**A table of densities of states near the Fermi level for crystals that contain lanthanum**

The table lists the calculated densities of states near the Fermi level of 10 crystals that contain lanthanum, obtained at the PBE level with FLEUR. No calculation was needed for the mean atomic mass, which followed from each formula.

\begin{tabular}{lrrr}
\hline
crystal & structure & mean atomic mass (u) & DOS within 0.2 eV of the Fermi level (states/eV per atom) \\
\hline
La2TaNbN4 & P-6m2 & 76.0 & 0.1 \\
La3GaBr3 & Pm-3m & 103.7 & 0.3 \\
LaIr3Si2 & P6/mmm & 128.6 & 0.3 \\
La2TiFeO6 & P4/mmm & 47.8 & 0.3 \\
LaZn2InAs & P4/nmm & 91.9 & 0.4 \\
La3InN & Pm-3m & 109.1 & 0.5 \\
LaEuAl8 & Cmmm & 50.7 & 0.5 \\
LaPb3 & Cu3Au type & 190.1 & 0.6 \\
LaAlRu & Imma & 89.0 & 0.7 \\
LaCo2Ge2 & I4/mmm & 80.4 & 0.9 \\
\hline
\end{tabular}

There was no obvious pattern connecting the density of states near the Fermi level to the mean atomic mass in this set. Among these crystals, LaCo2Ge2 had the highest density of states near the Fermi level, at 0.9 states/eV per atom, and La2TaNbN4 the lowest, at 0.1 states/eV per atom.